**Minimum optical phonon frequency, elastic constant C33, elastic constant C11 and maximum zone-centre phonon frequency without LO shift for a set of crystals of space group P4/mmm that contain tungsten**

MACE 0.3.16 was used to compute the minimum optical phonon frequency, elastic constant C33, elastic constant C11 and maximum zone-centre phonon frequency without LO shift of 16 crystals of space group P4/mmm that contain tungsten with MACE-MPA-0. The table collects the results.

```
crystal,min. optical phonon at Γ (cm⁻¹),C33 (GPa),C11 (GPa),"max. phonon at Γ, no LO shift (cm⁻¹)"
WSeO6,-362.33,339.2,428.22,711.2
K2WCl2F4,11.07,58.6,81.53,498.6
Hf5WN6,32.60,519.2,480.52,484.4
TaWC2,13.85,700.4,612.19,433.5
WMoSi2Ge2,106.81,396.9,409.00,377.9
Al5NiW2,84.06,311.8,189.13,345.6
Al5RuW2,-83.33,273.6,206.42,328.9
TaWSi2,-157.07,324.2,218.22,302.4
TiCo6W,136.31,332.9,349.30,273.6
TiRu2W,98.88,496.4,436.91,270.8
RuWN2,-391.50,658.4,203.49,257.6
Mn3Zn4W,-84.62,198.3,106.16,249.1
MnCo2Ni2W5,55.16,397.1,224.53,221.4
NiW,117.27,408.6,462.55,202.0
CoNiW2,91.38,452.9,240.38,180.0
TaIr2W,68.13,515.7,581.95,171.9
```

TaWC2 has the highest elastic constant C33 in the table, at 700.4 GPa. K2WCl2F4 has the lowest, at 58.6 GPa. Sort the crystals by elastic constant C11, and the elastic constant C33 mostly climbs along with it.

WSeO6 and RuWN2 go against the trend. The elastic constant C11 is 428.22 GPa for WSeO6 and 203.49 GPa for RuWN2. But the elastic constant C33 is 339.2 GPa for WSeO6 and 658.4 GPa for RuWN2, so it is lower for WSeO6. Al5RuW2 and RuWN2 have nearly the same elastic constant C11, 206.42 GPa and 203.49 GPa. Their elastic constant C33 differs clearly, though: 273.6 GPa against 658.4 GPa.

Not every frequency in the table is a real one. The negative entries are imaginary frequencies. They signal that the structure is not stable in this arrangement.